# Point defects in crystals that contain zinc and their substitution energy, distance to the site's neighbours and change in volume per atom

In this section I turn to 9 point defects in crystals that contain zinc. Their substitution energy, distance to the site's neighbours and change in volume per atom, as listed below, come from calculations with PET-MAD-S 1.6 that I carried out in UPET.

```
crystal,crystal structure,defect,substitution energy (eV),mean distance to neighbours (Å),change in volume (%)
Ba3Zn2Au2P4,P-3m1,"Ga-doped, cell of 44 atoms",0.34,2.50,0.216
ZnSnAsP,Pmm2,"Cu-doped, cell of 32 atoms",0.90,2.33,-0.878
Zn2TeSe,P2,"I-doped, cell of 24 atoms",0.19,2.99,1.066
LaYZn5Pd5,P3m1,"Al-doped, cell of 36 atoms",-0.18,2.67,0.306
ZnSiBiAs,R3m,"Sn-doped, cell of 28 atoms",1.66,2.58,1.736
Zn4Hg2Te3Se3,P3m1,"I-doped, cell of 36 atoms",0.12,2.99,1.462
ZnGeP2,P-4m2,"Si-doped, cell of 32 atoms",1.23,2.37,0.414
Li4Zn4As3P,P-43m,"Al-doped, cell of 24 atoms",0.24,2.51,0.698
ZnAu2SnTe4,I-42m,"Al-doped, cell of 32 atoms",-0.94,2.65,-1.782
```

The substitution energy ranges from −0.94 eV for Al-doped ZnAu2SnTe4 to 1.66 eV for Sn-doped ZnSiBiAs. Looking down the table, I see that the crystals with a larger distance to the site's neighbours mostly show a lower substitution energy. Consider I-doped Zn2TeSe and Al-doped ZnAu2SnTe4. The distance to the site's neighbours is 2.99 Å for I-doped Zn2TeSe and 2.65 Å for Al-doped ZnAu2SnTe4, so I-doped Zn2TeSe has the larger distance to the site's neighbours. Its substitution energy, however, is higher: 0.19 eV, as against −0.94 eV. I treat all defects as neutral, and I give their energies for atoms exchanged with the pure elements.